For 6 films that contain selenium, we calculated ionisation energy, electron affinity and minimum direct gap with LAK in VASP. The results are in the table. Geometries were taken from an earlier relaxation with HSE06.

| crystal | crystal structure | film | ionisation energy (eV) | electron affinity (eV) | minimum direct gap (eV) |
|---|---|---|---|---|---|
| MgSn2Pb2Se5(100) | Imm2 | 8.3 Å | 4.513 | 3.202 | 1.41 |
| AlCdAsSe(11-20) | R3m | 4.1 Å | 5.957 | 3.345 | 2.75 |
| SnPb4TeSe4(010) | R3m | 8.7 Å | 4.557 | 3.369 | 1.23 |
| Pb7Se2S5(110) | C2/m | 8.2 Å | 4.932 | 3.376 | 1.61 |
| ZnAlAsSe(11-20) | R3m | 8.0 Å | 5.920 | 3.462 | 2.69 |
| Ag2SiSe3(100) | Cmc2_1 | 12.0 Å | 5.630 | 3.815 | 1.87 |

The minimum direct gap is largest for AlCdAsSe(11-20), with 2.75 eV, and smallest for SnPb4TeSe4(010), with 1.23 eV. In most cases, the crystal with the larger minimum direct gap also has the higher ionisation energy.

Compare MgSn2Pb2Se5(100) and SnPb4TeSe4(010). MgSn2Pb2Se5(100) has a larger minimum direct gap (1.41 eV, against 1.23 eV for SnPb4TeSe4(010)), but a lower ionisation energy (4.513 eV, against 4.557 eV). Crystals that contain lead (3 of them) average 1.42 eV in minimum direct gap, the rest 2.44 eV.